This table holds calculated band gap and volume per atom for 11 crystals of space group I-4 that contain phosphorus. The method was PBEsol, and the program was VASP. The mean atomic mass is not a calculated result but follows from the formula. The band gaps from PBEsol usually fall short of measured ones.

```json
[
  {"crystal": "Ni3P", "band gap (eV)": 0.000, "volume per atom (Å³)": 10.6, "mean atomic mass (u)": 51.8},
  {"crystal": "HfSi4GeP8", "band gap (eV)": 0.000, "volume per atom (Å³)": 18.1, "mean atomic mass (u)": 43.7},
  {"crystal": "In4SbAs2P", "band gap (eV)": 0.000, "volume per atom (Å³)": 29.0, "mean atomic mass (u)": 95.2},
  {"crystal": "SbPS4", "band gap (eV)": 0.368, "volume per atom (Å³)": 23.0, "mean atomic mass (u)": 46.8},
  {"crystal": "CaMgSi2P4", "band gap (eV)": 0.998, "volume per atom (Å³)": 20.5, "mean atomic mass (u)": 30.6},
  {"crystal": "ZnCdGe2P4", "band gap (eV)": 1.022, "volume per atom (Å³)": 20.9, "mean atomic mass (u)": 55.9},
  {"crystal": "MgBeGe2P4", "band gap (eV)": 1.063, "volume per atom (Å³)": 19.5, "mean atomic mass (u)": 37.8},
  {"crystal": "Ga4InAsP4", "band gap (eV)": 1.242, "volume per atom (Å³)": 21.6, "mean atomic mass (u)": 59.3},
  {"crystal": "Ga5SbP4", "band gap (eV)": 1.256, "volume per atom (Å³)": 21.5, "mean atomic mass (u)": 59.4},
  {"crystal": "Li2CuPS4", "band gap (eV)": 2.100, "volume per atom (Å³)": 18.3, "mean atomic mass (u)": 29.6},
  {"crystal": "NaLiAsPN4", "band gap (eV)": 3.900, "volume per atom (Å³)": 10.9, "mean atomic mass (u)": 24.0}
]
```

Crystals with a larger volume per atom mostly have a higher mean atomic mass as well. The tendency fails for CaMgSi2P4 and Ni3P: volume per atom 20.5 Å³ against 10.6 Å³, mean atomic mass 30.6 u against 51.8 u. The crystal with the larger volume per atom, CaMgSi2P4, has the lower mean atomic mass. The tendency likewise fails for SbPS4 against ZnCdGe2P4: a larger volume per atom (23.0 Å³ against 20.9 Å³) goes with a lower mean atomic mass (46.8 u against 55.9 u). The largest volume per atom is that of In4SbAs2P, at 29.0 Å³, and the smallest is that of Ni3P, at 10.6 Å³.